### Point defects in crystals that contain gallium and their calculated distance to the site's neighbours and change in volume per atom

For 21 point defects in crystals that contain gallium, the distance to the site's neighbours and change in volume per atom given below were obtained from PBE+D3(BJ) calculations performed in VASP 6.6.1.

```
crystal      crystal structure                                          defect  mean distance to neighbours (Å)  change in volume (%)
GaBPN                    P-6m2                       O-doped, cell of 36 atoms                             1.91                 -3.55
Ga4SeS3                   P3m1                                          25% Zn                             2.31                 -0.04
Ga2Tl2Se3S                P3m1                                         16.7% P                             2.33                 -1.67
GaSe                     P-6m2                      Si-doped, cell of 32 atoms                             2.39                 -0.29
Ga4Te2SeS                 P3m1                       P-doped, cell of 32 atoms                             2.39                 -1.21
Ga4In4Se7S                P3m1                                        8.33% Zn                             2.45                 -1.32
Ga2In2Se3S                P3m1                      Zn-doped, cell of 32 atoms                             2.45                 -2.07
Ga2TeSe                  P-6m2                                          25% As                             2.46                 -1.56
GaInTeSe                 P-6m2                       S-doped, cell of 32 atoms                             2.54                 -1.55
GaInS2                   P-6m2                                        12.5% Cd                             2.57                 -1.11
GaTe                  P6_3/mmc                      Zn-doped, cell of 32 atoms                             2.58                 -0.85
Ga3InTe2Se2               P3m1                                        16.7% Si                             2.61                 -0.73
AlGa4In3Se8               P3m1                                        8.33% Hg                             2.70                  0.20
GaIn3TeSe3                P3m1                      Ge-doped, cell of 32 atoms                             2.72                 -0.68
Ga3InSe2S2                P3m1                                          25% Sb                             2.75                  2.76
Ga4Te3Se                  P3m1                                          25% Cd                             2.76                  0.23
GaIn3Te2Se2               P3m1                      Cd-doped, cell of 32 atoms                             2.78                 -1.01
GaIn3Se2S2                P3m1                      Te-doped, cell of 32 atoms                             2.79                  1.51
Ga3InTeSe3                P3m1                      Br-doped, cell of 32 atoms                             2.81                  0.13
Ga2In6Se5S3               P3m1                                        16.7% Pb                             2.83                  0.23
Ga3InSe4                  P3m1  25% Sb, −1% biaxial strain in the (0001) plane                             2.90                  3.57
```

- The change in volume per atom of Ga3InSe4 with 25% Sb, 3.57 %, is the largest change in volume per atom in the set. At the other end lies O-doped GaBPN, with -3.55 %.
- Crystals with a larger distance to the site's neighbours tend to have a larger change in volume per atom.
- Comparing S-doped GaInTeSe with Ga4SeS3 with 25% Zn gives a counterexample. The distance to the site's neighbours of S-doped GaInTeSe (2.54 Å) exceeds that of Ga4SeS3 with 25% Zn (2.31 Å), while the change in volume per atom of S-doped GaInTeSe (-1.55 %) is smaller than that of Ga4SeS3 with 25% Zn (-0.04 %).
- GaInS2 with 12.5% Cd and Si-doped GaSe do not follow the tendency either. The distance to the site's neighbours of GaInS2 with 12.5% Cd (2.57 Å) is larger than that of Si-doped GaSe (2.39 Å), and the change in volume per atom of GaInS2 with 12.5% Cd (-1.11 %) is nevertheless smaller than that of Si-doped GaSe (-0.29 %).